**Table of elastic constant C11, formation energy and bulk modulus for crystals of space group I-4m2**

We calculated the elastic constant C11, formation energy and bulk modulus of 8 crystals of space group I-4m2 with PET-OMAD-S in UPET. The table collects the results.

| crystal | C11 (GPa) | formation energy (eV/atom) | bulk modulus (GPa) |
|---|---|---|---|
| In5AsP2N2 | 141.63 | 0.0136 | 81.8 |
| GaIn2N3 | 245.95 | -0.1684 | 144.3 |
| GaIn2AsP2 | 113.40 | -0.2362 | 64.5 |
| GaB2P3 | 240.52 | -0.2587 | 127.3 |
| Al2GaAsN2 | 174.38 | -0.5857 | 129.4 |
| ZnCd2Se3 | 84.07 | -0.5901 | 54.6 |
| KLiHgTe2 | 45.09 | -0.7324 | 20.2 |
| YSc2InN4 | 325.72 | -1.4138 | 180.0 |

In the table, the highest elastic constant C11 belongs to YSc2InN4 (325.72 GPa) and the lowest elastic constant C11 to KLiHgTe2 (45.09 GPa). Where the elastic constant C11 is higher, the bulk modulus is mostly higher as well. Against this tendency, GaB2P3 has a higher elastic constant C11 than Al2GaAsN2 (240.52 GPa and 174.38 GPa) and still a lower bulk modulus (127.3 GPa and 129.4 GPa). For the 4 crystals that contain nitrogen, the mean elastic constant C11 is 221.92 GPa, compared with 120.77 GPa for the rest. These calculations do not show whether all of these crystals can be made, and some exist only on paper.